Calculations with LDA, performed in GPAW, provide the mean nearest-neighbour distance, ionisation energy and minimum direct gap of the 16 films that contain gallium gathered in the following table.

\begin{tabular}{lrrrrr}
\hline
crystal & crystal structure & film & mean nearest-neighbour distance (Å) & ionisation energy (eV) & minimum direct gap (eV) \\
\hline
GaInSb2(11-20) & R3m & 4.4 Å & 2.625 & 5.01 & 1.29 \\
GaAuTe2(11-20) & P3m1 & 6.6 Å & 2.623 & 5.29 & 0.41 \\
GaTlSe2(100) & I4/mcm & 15.6 Å & 2.607 & 5.61 & 0.37 \\
GaInSbAs(11-20) & R3m & 4.3 Å & 2.500 & 5.24 & 1.45 \\
Ga3Sb2As(100) & I-4m2 & 4.2 Å & 2.491 & 5.02 & 0.77 \\
AlGa2In2As5(010) & Cm & 8.2 Å & 2.460 & 5.22 & 1.16 \\
Ga2InAs3(100) & Imm2 & 4.1 Å & 2.420 & 5.36 & 1.63 \\
GaAs(110) & Pa-3 & 9.7 Å & 2.419 & 4.89 & 0.34 \\
Ga3AlAs4(010) & Cm & 4.0 Å & 2.382 & 5.78 & 1.79 \\
GaCuSe2(110) & I-42d & 5.9 Å & 2.337 & 5.49 & 0.87 \\
Al2GaP3(010) & Imm2 & 11.7 Å & 2.333 & 5.71 & 1.69 \\
GaAlP2(100) & Pmn2\_1 & 5.8 Å & 2.323 & 5.88 & 1.36 \\
AgGaS2(110) & I-42d & 5.9 Å & 2.279 & 6.20 & 1.66 \\
Ga2S3(010) & Cc & 6.3 Å & 2.263 & 6.57 & 1.90 \\
GaCu2BSe4(100) & I-4 & 13.3 Å & 2.151 & 5.50 & 0.54 \\
RbGaF4(100) & I-4m2 & 14.8 Å & 1.962 & 8.83 & 4.76 \\
\hline
\end{tabular}

A higher ionisation energy generally goes along with a smaller mean nearest-neighbour distance in this set. An example of an exception is provided by GaAuTe2(11-20) and GaAs(110). The ionisation energy is higher for GaAuTe2(11-20) (5.29 eV) than for GaAs(110) (4.89 eV), but the mean nearest-neighbour distance is larger for GaAuTe2(11-20), at 2.623 Å against 2.419 Å. Among these crystals, RbGaF4(100) has the highest ionisation energy, at 8.83 eV, while GaAs(110) has the lowest, at 4.89 eV.